In this table you will find 8 crystals of two elements. I computed their elastic constant C33, elastic constant C44 and band gap with rVV10, running the unnamed code.

| crystal | structure | C33 (GPa) | C44 (GPa) | band gap (eV) |
|---|---|---|---|---|
| CS2 | rutile | 11.25 | 3.30 | 2.59 |
| CdI2 | R-3m | 27.07 | 6.01 | 2.02 |
| CoCl2 | R-3m | 34.26 | 6.29 | 0.51 |
| TaSe2 | P6_3/mmc | 54.37 | 6.99 | 0.00 |
| YI | P-3m1 | 45.28 | 7.06 | 0.00 |
| CoCl2 | CdI2 type | 32.14 | 7.06 | 0.50 |
| SnI2 | R-3m | 24.89 | 7.16 | 1.57 |
| ZrTe2 | CdI2 type | 46.47 | 15.36 | 0.00 |

If I compare two crystals from the table, the one with the higher elastic constant C33 more often than not has the smaller band gap. Compare CdI2 and SnI2. The elastic constant C33 is 27.07 GPa for CdI2 and 24.89 GPa for SnI2, the band gap 2.02 eV and 1.57 eV. Here the crystal with the higher elastic constant C33 has the larger band gap, contrary to the trend.